Here we list 15 point defects in crystals that contain aluminium together with their maximum shift of a host atom, outward shift of the neighbours and defect formation energy. The values are results of SevenNet-0 calculations that we run in SevenNet 0.13.0.

```
crystal     crystal structure                                                      defect  max. shift of a host atom (Å)  mean outward shift of neighbours (Å)  defect formation energy (eV)
AlInO3                   C2/m                         Al-on-In antisite, cell of 30 atoms                          0.251                                -0.183                          -3.0
Al3InAs3P                  Pm                         Al-on-In antisite, cell of 32 atoms                          0.149                                -0.148                          -0.7
MgAl2                    Cmcm                                Mg vacancy, cell of 35 atoms                          0.518                                -0.092                           0.4
Al2Cu                   P-3m1                                Al vacancy, cell of 26 atoms                          0.179                                -0.031                           0.5
Al2SbAs                   R3m                         Sb-on-As antisite, cell of 28 atoms                          0.156                                 0.155                           0.6
GaAlP2                   P3m1                          P-on-Ga antisite, cell of 36 atoms                          0.050                                -0.049                           1.3
Al2Rh                  P4/mmm                                Al vacancy, cell of 23 atoms                          0.286                                -0.102                           1.4
AlAs                     Pa-3                                As vacancy, cell of 31 atoms                          0.857                                -0.236                           1.6
Al2AsP                    R3m  As-on-Al antisite (next to 1 As and 3 P), cell of 28 atoms                          0.109                                 0.085                           1.7
AlFe2B2                  Cmmm                                Al vacancy, cell of 24 atoms                          0.074                                -0.074                           2.0
Al3GaB2As6                 Cm                  As vacancy (site 2 of 6), cell of 35 atoms                          0.540                                -0.508                           2.1
Al2SeS                      –                          S vacancy, sheet, cell of 35 atoms                          0.303                                -0.150                           2.6
AlInP2                  P-4m2                                Al vacancy, cell of 31 atoms                          0.268                                -0.257                           3.2
Al4As3P                  Amm2                  As vacancy (site 2 of 2), cell of 31 atoms                          0.432                                -0.412                           3.4
Al2In3P5                  R3m                  Al vacancy (site 1 of 2), cell of 29 atoms                          0.536                                -0.235                           3.6
```

Of all crystals in the table, the As vacancy in AlAs has the largest maximum shift of a host atom (0.857 Å) and the P-on-Ga antisite in GaAlP2 the smallest (0.050 Å). Crystals with a larger outward shift of the neighbours mostly have a smaller maximum shift of a host atom. Compare the Mg vacancy in MgAl2 with the Al-on-In antisite in AlInO3: the Mg vacancy in MgAl2 has the larger outward shift of the neighbours, -0.092 Å against -0.183 Å, while its maximum shift of a host atom of 0.518 Å is larger than the 0.251 Å of the Al-on-In antisite in AlInO3. The Sb-on-As antisite in Al2SbAs and the P-on-Ga antisite in GaAlP2 likewise go against it. With 0.155 Å, the Sb-on-As antisite in Al2SbAs has a larger outward shift of the neighbours than the P-on-Ga antisite in GaAlP2 with -0.049 Å, yet the maximum shift of a host atom of the Sb-on-As antisite in Al2SbAs (0.156 Å) is larger than that of the P-on-Ga antisite in GaAlP2 (0.050 Å).